Crystals of space group R3m compared by density of states near the Fermi level and net spin moment per atom

Listed are 8 crystals of space group R3m together with their density of states near the Fermi level and net spin moment per atom. The values were calculated in VASP 6.6.1 with PBEsol. The crystal structures had been relaxed with PBE before these calculations were performed.

```json
[
  {"crystal": "Mn2CoAuSb2", "DOS within 0.2 eV of the Fermi level (states/eV per atom)": 0.329, "net moment per atom (μB)": 1.3},
  {"crystal": "Mn3CoN", "DOS within 0.2 eV of the Fermi level (states/eV per atom)": 1.494, "net moment per atom (μB)": 0.8},
  {"crystal": "Co3Cu2Pt3", "DOS within 0.2 eV of the Fermi level (states/eV per atom)": 0.795, "net moment per atom (μB)": 0.8},
  {"crystal": "VBiO3", "DOS within 0.2 eV of the Fermi level (states/eV per atom)": 0.610, "net moment per atom (μB)": 0.4},
  {"crystal": "Al3CoN", "DOS within 0.2 eV of the Fermi level (states/eV per atom)": 0.687, "net moment per atom (μB)": 0.1},
  {"crystal": "CoCu3N", "DOS within 0.2 eV of the Fermi level (states/eV per atom)": 0.729, "net moment per atom (μB)": 0.1},
  {"crystal": "CoNi3N", "DOS within 0.2 eV of the Fermi level (states/eV per atom)": 1.088, "net moment per atom (μB)": 0.1},
  {"crystal": "Ti4CrFe2Ir", "DOS within 0.2 eV of the Fermi level (states/eV per atom)": 0.621, "net moment per atom (μB)": 0.0}
]
```

Among the crystals listed, Mn3CoN has the highest density of states near the Fermi level, at 1.494 states/eV per atom, and Mn2CoAuSb2 the lowest, at 0.329 states/eV per atom. The values of the net spin moment per atom and of the density of states near the Fermi level appear largely unrelated in the present selection. Separating the 4 crystals that contain nitrogen from the others gives mean density of states near the Fermi level values of 1.000 states/eV per atom and 0.589 states/eV per atom respectively.